Calculated elastic constant C44 and density of crystals of space group P-3m1

Here is what I got for 11 crystals of space group P-3m1. The table lists their elastic constant C44 and density, all calculated with PBEsol in VASP 6.6.1.

```
crystal   C44 (GPa)  density (g/cm³)
AlIn2Sb3         33              6.6
Pb6SeS5          50              7.9
Cd3Te2Se         32              7.3
CuAgSn2          41              8.3
Rb2AgI3          11              4.7
YSc2N3          148              5.0
Pb3TeSe2         47              8.4
ZrPb2O6         108              9.2
BaNa2S2          25              3.1
CsRbCl2          10              3.2
WMoN2           302             12.9
```

The density ranges from 3.1 g/cm³ for BaNa2S2 up to 12.9 g/cm³ for WMoN2. I see a tendency for a higher density to come with a higher elastic constant C44, with a few entries that don't follow it. I'd point to CuAgSn2 and YSc2N3 as one exception. The density is 8.3 g/cm³ for CuAgSn2 and 5.0 g/cm³ for YSc2N3, while the elastic constant C44 is 41 GPa for CuAgSn2 and 148 GPa for YSc2N3, so the elastic constant C44 of CuAgSn2 is lower despite its higher density.